I ran SevenNet-0 calculations in SevenNet 0.13.0 for 9 crystals of two elements, and the table gives the resulting shear modulus, density and bulk modulus.

```
crystal    structure  shear modulus (GPa)  density (g/cm³)  bulk modulus (GPa)
HfC        rock salt                  152           12.582              256.67
TaPd            R-3m                   34           14.276              212.71
Cu5Pt3          P2/m                   58           13.883              182.87
ZrMn2    cubic Laves                   17            7.674              173.02
NbAs          I4_1md                   46            7.745              143.18
CoAg2      CdI2 type                   28            9.794              104.30
Al9Ru2        P2_1/c                   13            4.099               73.52
Ag5Hg4        I4/mmm                    4           12.111               62.19
RbF      zinc blende                   10            2.780               21.30
```

The shear modulus ranges from 4 GPa for Ag5Hg4 to 152 GPa for HfC. The bulk modulus and the shear modulus broadly rise together. Crystals with a higher bulk modulus mostly also have a higher shear modulus. This does not hold for TaPd and Cu5Pt3. Although the bulk modulus of TaPd is higher (212.71 GPa compared with 182.87 GPa), its shear modulus is lower (34 GPa compared with 58 GPa).